The following 6 crystals of space group P6_3/mmc that contain palladium were calculated with PBEsol in VASP, and the table reports their mean nearest-neighbour distance, degree of spin polarisation near the Fermi level, maximum atomic spin moment and formation energy.

```
crystal  mean nearest-neighbour distance (Å)  degree of spin polarisation (%)  max. spin moment of an atom (μB)  formation energy (eV/atom)
Co2Pd                                   2.42                            78.96                             1.871                        0.23
Fe2Pd                                   2.46                            76.14                             2.861                        0.19
Ni2Pd                                   2.41                            71.82                             0.686                        0.18
CoPd3                                   2.65                            73.82                             2.071                        0.06
EuPdSb                                  2.84                            76.17                             6.434                       -0.97
CePdAs                                  2.70                            89.09                             0.811                       -1.09
```

Of all entries, EuPdSb shows the largest mean nearest-neighbour distance (2.84 Å). At the other end stands Ni2Pd, with 2.41 Å. In general, the formation energy falls as the mean nearest-neighbour distance rises, though not in every case. One departure concerns Co2Pd and Ni2Pd. The mean nearest-neighbour distance is 2.42 Å for Co2Pd and 2.41 Å for Ni2Pd, while the formation energy is 0.23 eV/atom and 0.18 eV/atom respectively, so the formation energy of Co2Pd is higher despite the larger mean nearest-neighbour distance.